Point defects in crystals that contain zinc: outward shift of the neighbours, defect formation energy and maximum shift of a host atom

In the following table, 9 point defects in crystals that contain zinc are compared by their outward shift of the neighbours, defect formation energy and maximum shift of a host atom. These values come from calculations with SevenNet-0 in SevenNet.

```
crystal,crystal structure,defect,mean outward shift of neighbours (Å),defect formation energy (eV),max. shift of a host atom (Å)
ZnCdTeSe,Cm,"Se vacancy (next to 3 Cd and 1 Zn), cell of 23 atoms",-0.164,2.39,1.0
ZnCdSeS,P3m1,"Se vacancy (next to 4 Zn), cell of 35 atoms",-0.004,3.38,0.9
HgZnTe2,P3m1,"Te-on-Zn antisite (site 3 of 3), cell of 36 atoms",0.274,1.38,0.5
ZnCdO2,P3m1,"O vacancy (next to 1 Cd and 3 Zn), cell of 35 atoms",0.189,3.29,0.4
MgZn3Cd2O6,Cm,"Cd-on-Zn antisite (site 1 of 3), cell of 36 atoms",0.176,1.05,0.2
ZnCd5Se3S3,P3m1,"Cd vacancy (site 1 of 5), cell of 35 atoms",-0.114,3.15,0.2
Mg3ZnO4,R-3m,"Mg vacancy (site 1 of 2), cell of 31 atoms",0.123,7.24,0.1
Mg4ZnO5,R-3m,"Zn-on-Mg antisite (site 2 of 2), cell of 40 atoms",0.030,2.71,0.0
ZnNi2Cu,Heusler,"Ni-on-Cu antisite, cell of 32 atoms",-0.020,0.05,0.0
```

In this table, there is no clear relation between the defect formation energy and the maximum shift of a host atom.